## Calculated mean nearest-neighbour distance, elastic constant C13 and shear modulus of crystals that contain silicon

For 11 crystals that contain silicon, the table gives the mean nearest-neighbour distance, elastic constant C13 and shear modulus as calculated with WC. The calculations were run in SIESTA. The mean atomic mass in the table is not a result of the calculations. It follows directly from the chemical formula.

| crystal | mean nearest-neighbour distance (Å) | C13 (GPa) | mean atomic mass (u) | shear modulus (GPa) |
|---|---|---|---|---|
| SiC (P6_3mc) | 1.895 | 53.9 | 20.05 | 187.97 |
| SiC (wurtzite) | 1.893 | 52.5 | 20.05 | 186.85 |
| Si3Ge (P-4m2) | 2.382 | 55.8 | 39.22 | 57.72 |
| NbSi2 (I4/mmm) | 2.677 | 103.7 | 49.69 | 136.33 |
| MoSi2 (P6_222) | 2.561 | 120.7 | 50.71 | 156.15 |
| Si3Sn (P-4m2) | 2.446 | 51.0 | 50.74 | 46.39 |
| Li2HgSiSe4 (I-42m) | 2.394 | 29.6 | 69.80 | 11.87 |
| Cu2HgSiSe4 (I-42m) | 2.390 | 66.9 | 83.96 | 21.03 |
| ZnSiTe3 (R3c) | 2.700 | 44.8 | 95.25 | 14.42 |
| NbWSi (P-62m) | 2.560 | 176.0 | 101.61 | 121.60 |
| Cu2HgSiTe4 (I-42m) | 2.602 | 45.1 | 108.27 | 20.04 |

Across most of the table, the crystals with a higher shear modulus are the ones with a lower mean atomic mass. This does not hold for NbWSi and Li2HgSiSe4. Although NbWSi has the higher shear modulus of the two (121.60 GPa against 11.87 GPa), its mean atomic mass is higher, at 101.61 u against 69.80 u. These results do not tell whether every crystal listed can actually be made. Some are known only from calculations.